In the table that follows, 11 crystals of four elements are listed together with their formation energy, volume per atom, minimum direct gap and effective electron mass. These values were not measured but calculated, with PBE in VASP 6.6.1.

```
crystal     structure  formation energy (eV/atom)  volume per atom (Å³)  minimum direct gap (eV)  electron mass (mₑ)
Zn4SiGeO8         I-4                     -1.7834                  12.2                      2.3                0.29
Sr2SnPbO6        I4/m                     -1.9490                  14.6                      0.7                0.27
Ba2TaBiO6         R-3                     -2.5396                  16.3                      2.6                0.50
KNaBi2O6           R3                     -1.1735                  16.7                      1.2                0.42
MgCd2PbO4        Amm2                     -1.3310                  17.5                      1.6                0.72
TiZnSeC           R3m                     -0.0174                  18.1                      1.0                0.88
BeAl2P2S        P-6m2                     -0.3076                  18.9                      1.0                0.36
ZnGeAsP    I2_12_12_1                     -0.1852                  21.9                      0.6                0.04
MgAu2SiS4      Pmn2_1                     -0.5409                  23.3                      1.9                0.54
Ca4SeCI2         C2/m                     -1.1537                  28.1                      1.0                0.53
Cd4Te2SeS          Pm                     -0.5087                  32.0                      0.3                0.06
```

As a tendency, the formation energy increased along with the volume per atom across the table. One exception was Ca4SeCI2: its volume per atom was larger than that of TiZnSeC (28.1 Å³ against 18.1 Å³), yet its formation energy, -1.1537 eV/atom, was lower than the -0.0174 eV/atom of TiZnSeC. Of all the crystals listed, TiZnSeC had the highest formation energy and Ba2TaBiO6 the lowest.